**Computed degree of spin polarisation near the Fermi level and maximum atomic spin moment, crystals of space group R3**

Calculations with PBEsol in Quantum ESPRESSO 7.5 gave the degree of spin polarisation near the Fermi level and maximum atomic spin moment shown below for 10 crystals of space group R3. Before these calculations, all structures had been relaxed with PBE.

<table>
<tr><th>crystal</th><th>degree of spin polarisation (%)</th><th>max. spin moment of an atom (μB)</th></tr>
<tr><td>Nb3CoAgMo3</td><td>11.27</td><td>1.062</td></tr>
<tr><td>MnSnSe3</td><td>12.95</td><td>3.890</td></tr>
<tr><td>MnSnTe3</td><td>33.07</td><td>3.703</td></tr>
<tr><td>FeRuBi2O6</td><td>40.80</td><td>3.470</td></tr>
<tr><td>Li2NbOsO6</td><td>43.71</td><td>0.841</td></tr>
<tr><td>Co3RuSi3Ge</td><td>44.16</td><td>0.286</td></tr>
<tr><td>Fe2RuBiO6</td><td>90.90</td><td>3.445</td></tr>
<tr><td>TiCr3O6</td><td>95.37</td><td>2.343</td></tr>
<tr><td>LaFe2SbO6</td><td>99.46</td><td>3.256</td></tr>
<tr><td>MnFeBi2O6</td><td>100.00</td><td>3.481</td></tr>
</table>

No clear relation between the degree of spin polarisation near the Fermi level and the maximum atomic spin moment is apparent in these data.